This table gives 6 crystals of space group I-4 with their effective electron mass and minimum direct gap, calculated in GPAW with local orbitals with LDA. Relaxation of the structures was done earlier, with PBEsol. Mean atomic mass is taken from the formula alone.

```
crystal     electron mass (mₑ)  minimum direct gap (eV)  mean atomic mass (u)
MgAg2SiTe4               0.085                     0.69                    97
CaGaInTe4                0.223                     0.77                   105
MgAg2SiSe4               0.113                     0.93                    73
MgGaInTe4                0.110                     1.08                   103
MgAg2SiS4                0.209                     1.77                    50
BPO4                     0.976                     7.92                    18
```

- Minimum direct gap is largest for BPO4 (7.92 eV) and smallest for MgAg2SiTe4 (0.69 eV).
- On the whole, minimum direct gap runs against mean atomic mass: the higher the mean atomic mass, the smaller the minimum direct gap, with exceptions.
- CaGaInTe4 and MgAg2SiTe4 go against this: CaGaInTe4 has the higher mean atomic mass (105 u against 97 u) but the larger minimum direct gap (0.77 eV against 0.69 eV).
- Minimum direct gap averages 0.85 eV over the 3 crystals that contain tellurium and 3.54 eV over the remaining ones.